Calculated distance to the site's neighbours and change in volume per atom of 13 antimony-doped crystals (PBE+D3(BJ), GPAW).

| crystal | crystal structure | defect | mean distance to neighbours (Å) | change in volume (%) |
|---|---|---|---|---|
| TaWSe4 | P-6m2 | Sb-doped, +0.5% biaxial strain in the (0001) plane, cell of 24 atoms | 2.74 | −1.4 |
| Mo2TeSeS2 | P3m1 | Sb-doped, cell of 24 atoms | 2.79 | −0.7 |
| Te | P3_221 | Sb-doped, cell of 27 atoms | 2.92 | −0.5 |
| GaIn3TeSe3 | P3m1 | Sb-doped, cell of 32 atoms | 2.61 | −0.5 |
| SnSeS | P3m1 | Sb-doped, +0.75% biaxial strain in the (0001) plane, cell of 27 atoms | 2.95 | −0.3 |
| Ga4Se3S | P3m1 | Sb-doped, +2% biaxial strain in the (0001) plane, cell of 32 atoms | 2.60 | −0.2 |
| Ga4TeSe3 | P3m1 | Sb-doped, cell of 48 atoms | 2.60 | 0.3 |
| SnSe2 | CdI2 type | Sb-doped, cell of 27 atoms | 2.77 | 0.4 |
| W2SeS3 | P3m1 | Sb-doped, cell of 36 atoms | 2.79 | 0.6 |
| W3MoSeS7 | P3m1 | Sb-doped, cell of 48 atoms | 2.77 | 0.6 |
| WMoSe4 | P-6m2 | Sb-doped, cell of 24 atoms | 2.76 | 0.7 |
| In2SeS | P-6m2 | Sb-doped, cell of 32 atoms | 2.83 | 0.9 |
| HfSeS | P-3m1 | Sb-doped, cell of 24 atoms | 2.72 | 1.8 |

Across the table, distance to the site's neighbours and change in volume per atom vary without a clear relation. The mean distance to the site's neighbours is 2.60 Å among the 3 crystals that contain gallium and 2.80 Å among the others.